This table holds 7 single layers. For each one it gives the ionisation energy, electron affinity and band gap, as calculated with PBEsol in GPAW.

| crystal | ionisation energy (eV) | electron affinity (eV) | band gap (eV) |
|---|---|---|---|
| BiI3 | 6.48 | 3.925 | 2.560 |
| KSbTeSe | 5.12 | 4.515 | 0.604 |
| Bi4Sb2Te4S5 | 5.42 | 4.891 | 0.524 |
| CdGeBr2Cl4 | 7.32 | 5.114 | 2.207 |
| Sc2Se2S | 6.28 | 5.176 | 1.101 |
| ZrHfSn2N4Cl4 | 7.03 | 5.622 | 1.407 |
| HfSn3Se3S5 | 6.19 | 5.824 | 0.368 |

The band gap is largest for BiI3 (2.560 eV) and smallest for HfSn3Se3S5 (0.368 eV). In most cases, a crystal with a higher ionisation energy also has a larger band gap. This is a tendency, not a law. Among the departures from this tendency is HfSn3Se3S5. Its ionisation energy of 6.19 eV exceeds the 5.12 eV of KSbTeSe, whereas its band gap (0.368 eV) is smaller than the 0.604 eV found for KSbTeSe. The mean band gap is 0.664 eV for the 3 crystals that contain sulfur, and 1.694 eV for the rest.